The table holds calculated ionisation energy and minimum direct gap for 9 films that contain arsenic. All runs used LAK in VASP. I used structures that had already been relaxed with PBE.

```
crystal,crystal structure,film,ionisation energy (eV),minimum direct gap (eV)
Al2BiAs(11-20),P3m1,6.4 Å,4.773,0.8
In5Sb3As2(100),I-4m2,6.9 Å,4.795,0.8
Al3As2P(010),Imm2,6.0 Å,5.817,0.9
Ga2In3As5(100),I-4m2,4.3 Å,5.273,1.5
AlGa2As3(100),I-4m2,10.2 Å,5.386,1.7
AlGaIn2As4(010),Cm,4.2 Å,5.497,2.1
Al2GaAs2P(010),Imm2,18.0 Å,5.635,2.2
Al2AsP(11-20),P3m1,7.9 Å,5.997,2.4
AlAs(110),zinc blende,4.1 Å,5.934,2.7
```

Al2AsP(11-20) has the highest ionisation energy here (5.997 eV), while Al2BiAs(11-20) has the lowest (4.773 eV). As a rule, the minimum direct gap is larger where the ionisation energy is higher, with some exceptions. Compare Al3As2P(010) with AlGa2As3(100): Al3As2P(010) has the higher ionisation energy (5.817 eV versus 5.386 eV), but a minimum direct gap (0.9 eV) that is smaller than that of AlGa2As3(100) (1.7 eV). The crystals that contain phosphorus, 3 in number, average 5.816 eV in ionisation energy, while the rest average 5.276 eV.